The table lists minimum direct gap, volume per atom and density for 16 crystals that contain tin, calculated with PBE in GPAW. The mean atomic mass is not a result of the calculations. It follows directly from the formula. Whether all of these crystals can be made is not something these calculations tell us, and some are known only on paper.

| crystal | structure | mean atomic mass (u) | minimum direct gap (eV) | volume per atom (Å³) | density (g/cm³) |
|---|---|---|---|---|---|
| Si3SnO8 | Fmm2 | 28 | 3.4 | 20.527 | 2.231 |
| Si4GeSn | Imm2 | 51 | 0.3 | 23.310 | 3.606 |
| CsRbSn2Br6 | P4/mmm | 94 | 0.6 | 40.913 | 3.796 |
| Si6Ge5Sn | Cm | 54 | 0.2 | 22.955 | 3.921 |
| Cs2SnPbBr6 | P4/mmm | 107 | 1.1 | 42.281 | 4.207 |
| K2SnTe3 | Cmce | 97 | 1.0 | 37.787 | 4.246 |
| ZnSnP2 | I-42d | 62 | 0.7 | 23.205 | 4.402 |
| SrY2SnO6 | R32 | 48 | 1.6 | 15.484 | 5.149 |
| BaAl2SnO6 | R3 | 41 | 1.8 | 11.710 | 5.757 |
| HfSi2SnO8 | I-4m2 | 40 | 2.7 | 11.098 | 6.002 |
| HfGeSn2O8 | Imm2 | 51 | 1.5 | 11.924 | 7.155 |
| Cd2SnO4 | Pbam | 58 | 0.5 | 13.141 | 7.356 |
| ZrHfSn2O8 | I-4 | 53 | 3.0 | 11.658 | 7.539 |
| HfSnO3 | cubic perovskite | 69 | 1.8 | 14.344 | 7.992 |
| ZrHfSnO6 | P3m1 | 54 | 3.1 | 11.130 | 8.031 |
| HfNiSn | half-Heusler | 119 | 1.1 | 19.076 | 10.327 |

HfNiSn tops the table in density with 10.327 g/cm³, while Si3SnO8 comes last with 2.231 g/cm³. In most pairs, the crystal with the higher density has the smaller volume per atom.

HfNiSn and HfSi2SnO8 go against this. The density is 10.327 g/cm³ for HfNiSn and 6.002 g/cm³ for HfSi2SnO8, while the volume per atom is 19.076 Å³ for HfNiSn and 11.098 Å³ for HfSi2SnO8, so HfNiSn has the larger volume per atom despite its higher density. HfNiSn takes up more room per atom than HfSi2SnO8, yet it is denser. Its atoms weigh 119 u on average, against 40 u for HfSi2SnO8, and that accounts for the difference. We find a further exception in Cs2SnPbBr6 and Si3SnO8. Here Cs2SnPbBr6 has the higher density, 4.207 g/cm³ versus 2.231 g/cm³, while its volume per atom of 42.281 Å³ is larger than the value of 20.527 Å³ for Si3SnO8. Although Cs2SnPbBr6 has the larger volume per atom, it is the denser of the two, because its mean atomic mass is 107 u compared with 28 u for Si3SnO8. A mean density of 7.841 g/cm³ holds for the 6 crystals that contain hafnium, compared with 4.467 g/cm³ for the others.